**Minimum direct gaps of crystals that contain sulfur from calculation**

For 7 crystals that contain sulfur, the minimum direct gaps given below were calculated with revPBE+D3(BJ) using GPAW. The structures used here had first been relaxed with PBE+D3(BJ). The mean atomic mass is not a result of the calculations. It follows from the formula.

| crystal | minimum direct gap (eV) | mean atomic mass (u) |
|---|---|---|
| GaIn3Se3S (P3m1) | 0.545 | 85.39 |
| In2SeS (P3m1) | 0.583 | 85.17 |
| InS (P6_3/mmc) | 0.855 | 73.44 |
| GaInS2 (R3m) | 1.006 | 62.17 |
| SnSeS (C2/m) | 1.063 | 76.58 |
| SeS2 (C2) | 1.608 | 47.70 |
| BiSBr (Pnma) | 2.038 | 106.98 |

The minimum direct gap ranges from 0.545 eV for GaIn3Se3S to 2.038 eV for BiSBr. Sorting the crystals by minimum direct gap gives no clear pattern in their mean atomic mass.